### Table of crystals that contain silicon with density, elastic constant C44, Young's modulus and bulk modulus

The table lists the density, elastic constant C44, Young's modulus and bulk modulus of 18 crystals that contain silicon. All values were calculated with PBEsol in VASP.

| crystal | structure | density (g/cm³) | C44 (GPa) | Young's modulus (GPa) | bulk modulus (GPa) |
|---|---|---|---|---|---|
| NbNiSi | half-Heusler | 6.70 | 80 | 204.42 | 192.2 |
| W2MoSi6 | I4/mmm | 8.74 | 209 | 458.85 | 228.5 |
| Au2HgSiTe4 | I-42m | 7.77 | 24 | 43.11 | 55.0 |
| Zr2TiSi2 | P4/mbm | 5.51 | 128 | 241.35 | 146.6 |
| SiSn | P6_3mc | 4.53 | 32 | 95.43 | 61.9 |
| Nb2V2Si4As3P | I4mm | 6.18 | 86 | 271.45 | 168.0 |
| Zn4SiGeO8 | P3m1 | 5.32 | 46 | 82.92 | 133.8 |
| CaLi4MgSi2 | R3m | 1.69 | 22 | 43.42 | 27.4 |
| LuCu2Si2 | I4/mmm | 8.03 | 93 | 189.78 | 131.3 |
| ZrTiSi | P-62m | 5.39 | 109 | 220.19 | 146.2 |
| SiGe5 | I-4m2 | 4.86 | 64 | 125.69 | 72.2 |
| VSiGe | P4/nmm | 6.26 | 178 | 292.46 | 162.7 |
| CdSiSb2 | I-42d | 5.34 | 33 | 62.91 | 51.5 |
| TiTa2Si2 | P4/mbm | 10.20 | 159 | 334.39 | 205.4 |
| HfTiSi | P-62m | 8.41 | 117 | 235.28 | 154.2 |
| Be2SiSnSb4 | I-4 | 5.22 | 42 | 86.26 | 56.5 |
| BaSrSi | half-Heusler | 3.65 | 9 | 32.02 | 25.6 |
| Si7Sn | P3m1 | 3.03 | 41 | 116.06 | 82.5 |

No crystal in the table has a Young's modulus above that of W2MoSi6, which is 458.85 GPa. No crystal has one below that of BaSrSi, which is 32.02 GPa. As a rule, a higher elastic constant C44 goes with a higher Young's modulus in this table.

An exception is Zn4SiGeO8. Its elastic constant C44 of 46 GPa is higher than the 32 GPa of SiSn. Its Young's modulus of 82.92 GPa is lower than the 95.43 GPa of SiSn. Averaged over the 4 crystals that contain titanium, the Young's modulus is 257.80 GPa. Averaged over the others, it is 150.34 GPa.